Calculated maximum atomic spin moment and mean nearest-neighbour distance of crystals that contain oxygen

The table below lists the maximum atomic spin moment and mean nearest-neighbour distance of 10 crystals that contain oxygen, all calculated with r2SCAN in VASP. Calculations of this kind do not show whether all of these crystals can actually be made, and some of them exist only on paper.

```
crystal,structure,max. spin moment of an atom (μB),mean nearest-neighbour distance (Å)
Ba2LaRuO6,C2/m,2.1,2.160
La2TiFeO6,Fm-3m,3.8,2.111
Zr2NbVO8,Cmm2,1.8,2.007
Ca3Mn2O7,Cmc2_1,2.8,1.996
NaLa2FeO6,R-3,2.6,1.995
LaCrTeO6,P312,2.8,1.993
CrPtO2,C2/m,2.8,1.983
TiFeO3,R-3,3.7,1.935
VMnO3,R3c,4.2,1.934
MnGeO3,R-3,4.5,1.919
```

- The mean nearest-neighbour distance and the maximum atomic spin moment tend to move in opposite directions: a larger mean nearest-neighbour distance mostly goes with a smaller maximum atomic spin moment.
- One case running against this is La2TiFeO6, whose mean nearest-neighbour distance (2.111 Å) exceeds that of NaLa2FeO6 (1.995 Å) while its maximum atomic spin moment (3.8 μB) is larger than that of NaLa2FeO6 (2.6 μB).
- The mean nearest-neighbour distance ranges from 1.919 Å for MnGeO3 up to 2.160 Å for Ba2LaRuO6.